For 9 crystals that contain gallium, the bulk modulus and mean nearest-neighbour distance were calculated with r2SCAN+D3(BJ) using the unnamed code and are given below.

```
crystal,structure,bulk modulus (GPa),mean nearest-neighbour distance (Å)
GaInCu2O4,P-3m1,156,1.8970
GaN,wurtzite,201,1.9400
ScGa2N3,Cm,176,1.9612
La2AlGaO6,C2/m,198,2.0104
Ga4Se3S,P3m1,32,2.4192
GaSe,R3m,31,2.4430
Ba6GaN5,P6_3/mcm,58,2.4582
Ga2TeSe,R3m,28,2.4955
GaInSb2,P3m1,49,2.6945
```

A larger mean nearest-neighbour distance mostly goes with a lower bulk modulus. The trend does not hold for La2AlGaO6 and GaInCu2O4. Although the mean nearest-neighbour distance of La2AlGaO6 is larger (2.0104 Å versus 1.8970 Å), its bulk modulus, 198 GPa, is higher than that of GaInCu2O4, 156 GPa. A further exception is Ba6GaN5: its mean nearest-neighbour distance is larger than that of Ga4Se3S (2.4582 Å against 2.4192 Å), yet its bulk modulus is higher (58 GPa against 32 GPa).